## Calculated defect formation energy, outward shift of the neighbours and maximum shift of a host atom for point defects in crystals that contain arsenic

Calculated with PET-OMat-S in UPET, the defect formation energy, outward shift of the neighbours and maximum shift of a host atom of 11 point defects in crystals that contain arsenic are collected in the table below.

```
crystal     crystal structure                                                                                    defect  defect formation energy (eV)  mean outward shift of neighbours (Å)  max. shift of a host atom (Å)
Al5As3P2                  R3m                                          Al-on-P antisite (site 2 of 2), cell of 70 atoms                          3.82                                 0.184                          0.191
Ga3AlAs4                   Cm  As-on-Ga antisite (site 2 of 3), +1% biaxial strain in the (001) plane, cell of 32 atoms                          1.89                                 0.121                          0.138
Ca3As2P                 P-62m                                                Ca vacancy (site 2 of 2), cell of 35 atoms                          3.80                                 0.089                          0.161
GaIn5As5P                P3m1                                         As-on-In antisite (site 5 of 5), cell of 36 atoms                          1.42                                -0.043                          0.046
Al6AsP5                    Pm                                                 P vacancy (site 3 of 5), cell of 23 atoms                          3.88                                -0.074                          0.277
AlIn2As3                I-4m2                                                       Al-on-In antisite, cell of 30 atoms                         -0.46                                -0.149                          0.153
GaAlAs2                Pmc2_1                                                              Al vacancy, cell of 31 atoms                          3.65                                -0.192                          0.210
AlGaIn3As5                R3m                                      As vacancy (next to 1 Al and 3 In), cell of 29 atoms                          2.20                                -0.252                          0.374
Al2In5As7                 R3m                                                As vacancy (site 1 of 7), cell of 41 atoms                          1.99                                -0.257                          0.314
Al5As2PN2                 R3m                                                Al vacancy (site 5 of 5), cell of 29 atoms                          2.53                                -0.311                          0.345
In3SbAsP                   Cm                                 In vacancy (next to 2 As, 1 P and 1 Sb), cell of 35 atoms                          2.83                                -0.350                          0.517
```

The largest maximum shift of a host atom in the table belongs to the In vacancy in In3SbAsP, at 0.517 Å, and the smallest to the As-on-In antisite in GaIn5As5P, at 0.046 Å. In most pairs, the crystal with the larger outward shift of the neighbours has the smaller maximum shift of a host atom. The tendency fails for the Al-on-P antisite in Al5As3P2 and the As-on-In antisite in GaIn5As5P. Although the Al-on-P antisite in Al5As3P2 has the larger outward shift of the neighbours, 0.184 Å against -0.043 Å, its maximum shift of a host atom of 0.191 Å is larger than the 0.046 Å of the As-on-In antisite in GaIn5As5P. Defect energies are for neutral defects and for atoms exchanged with the pure elements.